**Electron affinity, minimum direct gap and ionisation energy of films that contain fluorine**

For 11 films that contain fluorine, the electron affinity, minimum direct gap and ionisation energy were calculated with Quantum ESPRESSO 7.5 at the PBEsol level and are given in the table. The geometries were taken from earlier relaxations with PBE.

```
crystal,crystal structure,film,electron affinity (eV),minimum direct gap (eV),ionisation energy (eV)
SrF2(111),fluorite,10.1 Å,1.42,6.395,7.706
MgF2(001),rutile,10.8 Å,1.84,6.045,7.881
RbAlF4(100),P4/mbm,10.4 Å,1.47,5.947,7.414
KF(001),rock salt,13.6 Å,0.75,5.276,6.029
BaSrF4(11-20),R-3m,6.4 Å,0.95,5.263,6.211
LaOF(110),half-Heusler,10.2 Å,1.06,3.896,4.786
HfNF(100),Pmn2_1,6.6 Å,2.77,2.165,4.934
Sr4HN2F(11-20),–,"8 Å, H at the surface",1.45,1.026,2.435
Sr4BrN2F(11-20),–,"8 Å, Br at the surface",2.05,0.795,2.846
Sr4N2ClF(11-20),–,"8 Å, Cl at the surface",1.78,0.772,2.552
Sr2NF(11-20),–,"8 Å, F at the surface",1.84,0.610,2.443
```

Crystals with a higher ionisation energy mostly also have a larger minimum direct gap. The trend is broken by Sr4N2ClF(11-20) and Sr4HN2F(11-20). With 2.552 eV, Sr4N2ClF(11-20) has a higher ionisation energy than Sr4HN2F(11-20) with 2.435 eV, but the minimum direct gap of Sr4N2ClF(11-20) (0.772 eV) is smaller than that of Sr4HN2F(11-20) (1.026 eV).